Minimum direct gap and ionisation energy across films that contain oxygen

The minimum direct gap and ionisation energy in this table came from HSE06@PBE calculations run in GPAW, one for each of the 8 films that contain oxygen. All the crystal structures had been relaxed beforehand with LDA, and those were the structures the calculations used.

| crystal | crystal structure | film | minimum direct gap (eV) | ionisation energy (eV) |
|---|---|---|---|---|
| ZrHfO4(001) | P2_1/c | 10.7 Å | 5.42 | 7.7 |
| Ba2SnO4(001) | I4/mmm | 6.6 Å | 3.94 | 4.9 |
| LiNbO3(0001) | – | 9 Å, Li at the surface | 6.02 | 7.9 |
| TaAlO4(100) | I-4m2 | 3.8 Å | 6.42 | 8.9 |
| Al2CO(11-20) | P-6m2 | 3.4 Å | 3.58 | 6.1 |
| RbLiO(11-20) | P6_3/mmc | 5.1 Å | 2.67 | 3.9 |
| BaCO3(001) | Pnma | 8.9 Å | 4.89 | 5.4 |
| Ta2O5(001) | C2/m | 13.8 Å | 4.24 | 7.6 |

Looking down the minimum direct gap column, TaAlO4(100) came out on top with 6.42 eV, while RbLiO(11-20) was at the other end with 2.67 eV. When we lined up ionisation energy against minimum direct gap, the crystals with a higher ionisation energy mostly had a larger minimum direct gap too, though not in every case. An exception we marked was Al2CO(11-20). Its ionisation energy of 6.1 eV was higher than the 4.9 eV of Ba2SnO4(001), but its minimum direct gap of 3.58 eV came out smaller than the 3.94 eV of Ba2SnO4(001).